# How films with (11-20) faces compare in electron affinity and band gap

For 11 films with (11-20) faces, we calculated the electron affinity and band gap with PBE+D3, using GPAW 26.7.0, and gathered the results in the table. The crystal structures were relaxed beforehand with PBE, a different method from the one used for these values.

```
crystal           crystal structure   film  electron affinity (eV)  band gap (eV)
Sr2IBrCl2(11-20)                R3m  4.8 Å                     2.3            4.1
ZnS(11-20)                 wurtzite  3.8 Å                     3.0            3.3
ZnCdTe2(11-20)                 P3m1  4.5 Å                     2.9            2.6
In3SbAsP(11-20)                P3m1  8.9 Å                     3.8            0.9
AlH3(11-20)                    R-3c  9.0 Å                     4.6            2.0
Mg2AsI(11-20)                   R3m  6.7 Å                     3.6            1.4
Hg2PBr(11-20)                   R3m  8.7 Å                     4.1            1.3
MgZnCdTe3(11-20)               P3m1  6.8 Å                     3.6            1.8
GaInAsP(11-20)                 P3m1  6.2 Å                     4.3            1.1
Cd2TeSe(11-20)                 P3m1  9.1 Å                     4.1            1.5
LiCuCl2(11-20)                 P3m1  5.8 Å                     2.9            2.5
```

The electron affinity generally moves against the band gap. Crystals with a larger band gap mostly show a smaller electron affinity, even if not all of them do. Compare AlH3(11-20) with In3SbAsP(11-20). AlH3(11-20) has a larger band gap, 2.0 eV against 0.9 eV, and still its electron affinity, at 4.6 eV, is larger than that of In3SbAsP(11-20), at 3.8 eV.

Split the table in two. The 3 crystals that contain phosphorus average 1.1 eV in band gap, the others 2.4 eV. No crystal in the table exceeds the band gap of Sr2IBrCl2(11-20), at 4.1 eV, and none falls below that of In3SbAsP(11-20), at 0.9 eV.